### Change in volume per atom and distance to the site's neighbours calculated for point defects in crystals that contain tantalum

The table below lists the change in volume per atom and distance to the site's neighbours of 10 point defects in crystals that contain tantalum. All values were calculated with SevenNet-0 in SevenNet.

```
crystal    crystal structure                      defect  change in volume (%)  mean distance to neighbours (Å)
Ta3NbN4O4                 Cm                     8.33% C                   0.5                            1.987
SrTa2O6               P4/mmm  Nb-doped, cell of 36 atoms                   0.2                            2.016
TaIrO4                Pmn2_1  Ti-doped, cell of 24 atoms                  −1.4                            2.033
ScTaO4                  P2/c  Nb-doped, cell of 24 atoms                   0.2                            2.037
Y2TaNbO8                  P1   N-doped, cell of 24 atoms                   0.3                            2.271
Ta4Nb2N3                C2/m                    8.33% Sb                   1.4                            2.495
TaNbP2                 P-6m2  Hf-doped, cell of 36 atoms                   0.7                            2.592
Ta3Ga2                P4/mbm                    12.5% Si                  −0.8                            2.638
TaRuN                 P4/nmm  As-doped, cell of 24 atoms                  17.7                            2.764
TaNbCo4                F-43m  Ti-doped, cell of 24 atoms                  −0.4                            2.819
```

As-doped TaRuN came out with the largest change in volume per atom, 17.7 %, and Ti-doped TaIrO4 with the smallest change in volume per atom, −1.4 %. No clear relation between distance to the site's neighbours and change in volume per atom could be seen in this table. The 3 crystals that contain nitrogen had a mean change in volume per atom of 6.5 %, while the mean for the remaining crystals was −0.2 %.